### Crystals that contain palladium compared by shear modulus and mean nearest-neighbour distance

The table below lists the shear modulus and mean nearest-neighbour distance of 12 crystals that contain palladium. I calculate all values with PET-OMat-S in UPET.

<table>
<tr><th>crystal</th><th>shear modulus (GPa)</th><th>mean nearest-neighbour distance (Å)</th></tr>
<tr><td>ZrFePd (Imma)</td><td>51.6</td><td>2.6900</td></tr>
<tr><td>Fe5Pd3Rh2 (P4/mmm)</td><td>67.5</td><td>2.6479</td></tr>
<tr><td>Ni2PdPt2 (Cm)</td><td>68.1</td><td>2.6351</td></tr>
<tr><td>TiPdGe (half-Heusler)</td><td>55.4</td><td>2.5803</td></tr>
<tr><td>FeNi4Pd2 (C2/m)</td><td>76.5</td><td>2.5043</td></tr>
<tr><td>Pd2SiGe (Pmn2_1)</td><td>45.1</td><td>2.4957</td></tr>
<tr><td>PdSe2 (Pa-3)</td><td>12.5</td><td>2.4926</td></tr>
<tr><td>Pd4Ir4Si7Ge (Pm)</td><td>73.2</td><td>2.4315</td></tr>
<tr><td>NiPd2IrSi2 (P3m1)</td><td>43.9</td><td>2.4028</td></tr>
<tr><td>Co2PdIrSi4 (Pm)</td><td>80.8</td><td>2.3198</td></tr>
<tr><td>CoPd3B4 (Pm)</td><td>56.5</td><td>1.9962</td></tr>
<tr><td>MnNiPd2O4 (C2/m)</td><td>70.3</td><td>1.9718</td></tr>
</table>

Between the mean nearest-neighbour distance and the shear modulus, this table shows no clear relation. Pd4Ir4Si7Ge has a shear modulus of 73.2 GPa and NiPd2IrSi2 one of 43.9 GPa, although their mean nearest-neighbour distance is almost the same (2.4315 Å and 2.4028 Å). ZrFePd has the largest mean nearest-neighbour distance in the table, 2.6900 Å, and MnNiPd2O4 the smallest, 1.9718 Å. This kind of calculation leaves open whether each of these crystals can be made, and a few of them exist only on paper.